# Worked example: longitudinal speed of sound and volume per atom of crystals of space group Cm

This table gives calculated values of longitudinal speed of sound and volume per atom for 8 crystals of space group Cm. The calculations were done with MACE-MPA-0 in MACE. Bear in mind that these calculations cannot show whether every one of these crystals can be made. Some of them exist only on paper.

```
crystal       longitudinal speed of sound (km/s)  volume per atom (Å³)
MgCd4Te4S                                    3.3                  34.0
AlGa2In3Sb6                                  3.7                  32.8
In4Sb2AsP                                    3.7                  32.0
Cu2HgSiTe3Se                                 3.4                  27.7
AlGaInP3                                     6.1                  22.7
NbWSi3Ge                                     6.9                  14.4
Co7PtSiGe7                                   5.3                  13.5
ZrNb2CrN4                                    7.4                  10.9
```

The longitudinal speed of sound and the volume per atom tend to move in opposite directions in this table, although not without exception. Compared with Cu2HgSiTe3Se, AlGa2In3Sb6 has the higher longitudinal speed of sound (3.7 km/s against 3.4 km/s), yet its volume per atom of 32.8 Å³ is larger than the 27.7 Å³ of Cu2HgSiTe3Se. The 3 crystals that contain indium have a mean volume per atom of 29.2 Å³, while the rest have a mean of 20.1 Å³.